**Band gap and effective electron mass of crystals that contain sulfur**

Using VASP with mTASK, we calculated the band gap and effective electron mass for 7 crystals that contain sulfur. The table shows what came out. Before these calculations, the structures were relaxed with a different method, PBEsol.

```
crystal       structure  band gap (eV)  electron mass (mₑ)
Ga2AgAsSeS       C222_1            1.2                0.15
Ga2AgAuS4        P222_1            1.5                0.18
ZnAu2SiS4           I-4            1.9                0.21
Zn3Al3As2PS3         Cm            3.2                0.26
ZnAg2SiS4           I-4            3.3                0.27
Mg2Zn3CdS6         P31m            4.3                0.27
Na6SeS2          I4/mmm            5.9                0.39
```

Of the crystals in the table, Na6SeS2 has the largest effective electron mass, at 0.39 mₑ, and Ga2AgAsSeS has the smallest effective electron mass, at 0.15 mₑ. On the whole, the effective electron mass goes up with the band gap: where the band gap is larger, the effective electron mass tends to be larger too.